# Calculated minimum optical phonon frequency, shear modulus, elastic constant C44 and elastic constant C33 for crystals of space group P3m1

Listed here are the minimum optical phonon frequency, shear modulus, elastic constant C44 and elastic constant C33 of 18 crystals of space group P3m1. All values were obtained from PET-OMAD-S calculations run in UPET 0.3.1.

```
crystal     min. optical phonon at Γ (cm⁻¹)  shear modulus (GPa)  C44 (GPa)  C33 (GPa)
Zr3Ta2MoC6                               75                  163      196.2     434.38
MgZnO2                                  122                   41       40.0     165.22
Y2AlInN4                                 52                   30       25.2     159.06
Nb6WAs5C2                                53                  110      142.4     402.78
TaV2WCN3                                 93                  211      223.2     718.41
Y3Sc2GaN6                                70                   93       91.9     355.07
Mg2CdHgTe4                               18                   12        9.9      61.25
AlGa3SbAs3                               41                   33       27.8     127.63
CaGaGeH                                 143                   33       33.5      62.77
Si5Ge2SnC4                               52                   64       58.5     280.32
Si3Ge9Sn4                                25                   31       26.6     116.31
Al2BAs3                                  61                   43       38.5     177.15
Ga3AlN4                                 103                  104       89.4     365.95
Zn2Cd2TeS3                               28                   18       15.8     114.86
AlGaIn2Sb4                               30                   22       19.4      89.64
Hf3VC2N2                                 58                  105       49.5     638.75
Zn7CdTe2S6                               24                   26       22.0     119.92
HfNb3Si2C6                               36                   60       33.0     355.39
```

Where a crystal has a higher shear modulus than another, its elastic constant C44 is in most cases higher as well. A counterexample is given by Hf3VC2N2 and Y3Sc2GaN6. Although Hf3VC2N2 has the higher shear modulus (105 GPa against 93 GPa), a lower elastic constant C44 is obtained for it (49.5 GPa against 91.9 GPa).

Likewise, for HfNb3Si2C6 and MgZnO2 the shear modulus is higher for HfNb3Si2C6 (60 GPa against 41 GPa), while the elastic constant C44 of HfNb3Si2C6 is lower (33.0 GPa against 40.0 GPa). The highest shear modulus in the table is found for TaV2WCN3 (211 GPa), and the lowest shear modulus for Mg2CdHgTe4 (12 GPa). When only the 6 crystals that contain carbon are considered, the mean shear modulus is 119 GPa. The rest average 40 GPa.